This data set lists the lattice parameter c and mean nearest-neighbour distance of 8 crystals of space group P-4m2. All values were calculated with rSCAN in GPAW.

```
crystal  c (Å)  mean nearest-neighbour distance (Å)
GaAlAs2  5.672                                 2.46
GaAlN2   4.444                                 1.91
Al2SbAs  5.926                                 2.54
Al2AsP   5.573                                 2.40
HgCdTe2  6.554                                 2.84
In2SbAs  6.328                                 2.71
Ga2SbAs  5.898                                 2.53
Si3C     4.998                                 2.06
```

At 2.84 Å, the mean nearest-neighbour distance of HgCdTe2 is the largest in the table, whereas that of GaAlN2, at 1.91 Å, is the smallest. Sorted by lattice parameter c, the crystals fall in exactly the same order as when sorted by mean nearest-neighbour distance, with no exceptions. The entries Al2SbAs 2.54 Å, Ga2SbAs 2.53 Å, In2SbAs 2.71 Å differ in a single element, taken from successive rows of one group. The mean nearest-neighbour distance does not change in one direction throughout.